# Calculated Young's modulus, maximum zone-centre phonon frequency without LO shift, minimum optical phonon frequency and bulk modulus of crystals of space group C222

We report the Young's modulus, maximum zone-centre phonon frequency without LO shift, minimum optical phonon frequency and bulk modulus of 15 crystals of space group C222. Every value results from a calculation with MACE-MPA-0 in MACE.

```
crystal      Young's modulus (GPa)  max. phonon at Γ, no LO shift (cm⁻¹)  min. optical phonon at Γ (cm⁻¹)  bulk modulus (GPa)
In4AuPdSb4                   28.53                                124.09                               25                  49
AgPdSn8                      20.18                                138.29                               22                  49
CuPdSn8                      34.13                                139.83                               29                  51
In8NiAu                      25.41                                152.43                               39                  42
Al8CoCu2Pt                  123.96                                330.86                               71                 131
AlGa5As6                     86.49                                332.66                               76                  68
Al8Cu3Ru                    119.43                                343.57                               73                 119
Al8NiRhIr2                  140.51                                357.91                               54                  71
Ti2TaSi6                    322.84                                397.38                              136                 195
Ta2MoSi6                    415.82                                401.88                              133                 264
NbV2Si6                     354.06                                407.83                              179                 206
Ta2VSi6                     382.00                                409.25                              132                 227
NbW2Si6                     430.45                                425.17                              129                 285
Hf2CoPd3Si4                 171.11                                491.53                               63                 182
HfTiNb2O8                    91.79                                567.26                               60                 135
```

A higher Young's modulus mostly goes with a higher bulk modulus in this set. Al8NiRhIr2 and HfTiNb2O8 illustrate a departure: the Young's modulus is 140.51 GPa for Al8NiRhIr2 and 91.79 GPa for HfTiNb2O8, but the bulk modulus of Al8NiRhIr2 (71 GPa) is lower than that of HfTiNb2O8 (135 GPa). The 6 crystals that contain silicon have a mean Young's modulus of 346.05 GPa, and the remaining ones a mean Young's modulus of 74.49 GPa. Of all entries, NbW2Si6 shows the highest Young's modulus, at 430.45 GPa, while AgPdSn8 shows the lowest Young's modulus, at 20.18 GPa.